# Calculated work function and mean nearest-neighbour distance for films with (0001) faces that contain tin

The table below lists the work function and mean nearest-neighbour distance of 12 films with (0001) faces that contain tin, calculated with PBE in GPAW.

```
crystal       crystal structure                               film  work function (eV)  mean nearest-neighbour distance (Å)
GeSnCl(0001)                  –   7 Å, H-capped, Cl at the surface               6.210                                2.399
Sn3Br(0001)                   –  12 Å, H-capped, Br at the surface               5.700                                2.690
SnPb(0001)                    –            12 Å, Sn at the surface               4.068                                3.367
Mn3Sn(0001)            P6_3/mmc                              6.5 Å               4.367                                2.578
Cu3Sn(0001)            P6_3/mmc                              8.6 Å               4.415                                2.648
GeSnBr(0001)                  –   7 Å, H-capped, Br at the surface               5.732                                2.503
Sn3N4(0001)              P6_3/m                              5.2 Å               5.679                                2.024
Sn3Cl(0001)                   –  12 Å, H-capped, Cl at the surface               6.111                                2.612
In3Sn2(0001)                  –            14 Å, Sn at the surface               4.084                                3.327
Li5Sn2(0001)               R-3m                             13.2 Å               3.425                                2.810
Sn2Pb3(0001)                  –            15 Å, Sn at the surface               3.964                                3.380
Sn3F(0001)                    –   12 Å, H-capped, F at the surface               6.940                                2.401
```

In terms of mean nearest-neighbour distance, Sn2Pb3(0001) comes out on top with 3.380 Å, and Sn3N4(0001) at the bottom with 2.024 Å. Where a crystal has a larger work function than another, its mean nearest-neighbour distance is in most cases smaller. An exception is found for Sn3Br(0001) and Mn3Sn(0001): Sn3Br(0001) has the larger work function of the two (5.700 eV against 4.367 eV), yet its mean nearest-neighbour distance is larger (2.690 Å against 2.578 Å). The same is seen when Sn3Cl(0001) is compared with Sn3N4(0001). Although the work function of Sn3Cl(0001) is larger (6.111 eV vs. 5.679 eV), the mean nearest-neighbour distance of Sn3Cl(0001) is larger, at 2.612 Å compared with 2.024 Å for Sn3N4(0001). A pair with nearly identical work function is Sn3Br(0001) and Sn3N4(0001), at 5.700 eV and 5.679 eV. Their values of mean nearest-neighbour distance, 2.690 Å and 2.024 Å, are quite different.